Mean nearest-neighbour distance and Young's modulus of crystals of two elements

For 16 crystals of two elements, the mean nearest-neighbour distance and Young's modulus were calculated with PET-OMat-S using UPET 0.3.1, and the results are given below.

| crystal | mean nearest-neighbour distance (Å) | Young's modulus (GPa) |
|---|---|---|
| RuO2 (Pa-3) | 1.9970 | 361.2 |
| Co3Ir2 (Immm) | 2.4698 | 301.8 |
| AlRh (CsCl type) | 2.5985 | 238.7 |
| TiO2 (Pbcn) | 1.8796 | 208.9 |
| Co4Rh (I4/m) | 2.4849 | 208.7 |
| TiO2 (fluorite) | 2.0945 | 199.8 |
| Fe4Ni (I4/m) | 2.4626 | 166.6 |
| MoGe3 (Pm-3n) | 2.6015 | 155.2 |
| AlPd3 (I4/mcm) | 2.5802 | 123.2 |
| NiF2 (rutile) | 2.0228 | 120.1 |
| TiMo (Cmmm) | 2.6616 | 82.8 |
| Mg3Sn (Cu3Au type) | 3.1681 | 48.5 |
| PdSe2 (Pa-3) | 2.4926 | 35.5 |
| In3Ag5 (P-3m1) | 2.9675 | 29.6 |
| Li3Ag (Fm-3m) | 2.7934 | 20.6 |
| Na3Au (Fm-3m) | 3.1953 | 14.2 |

The highest Young's modulus was found for RuO2, at 361.2 GPa. The lowest Young's modulus belonged to Na3Au, at 14.2 GPa. Crystals with a larger mean nearest-neighbour distance mostly had a lower Young's modulus.

AlRh and NiF2 did not follow this tendency. AlRh had the larger mean nearest-neighbour distance of the two (2.5985 Å against 2.0228 Å), but its Young's modulus of 238.7 GPa was higher than the 120.1 GPa of NiF2. Of the entries, 3 contain oxygen. Their mean Young's modulus was 256.6 GPa, compared with 118.9 GPa for the others.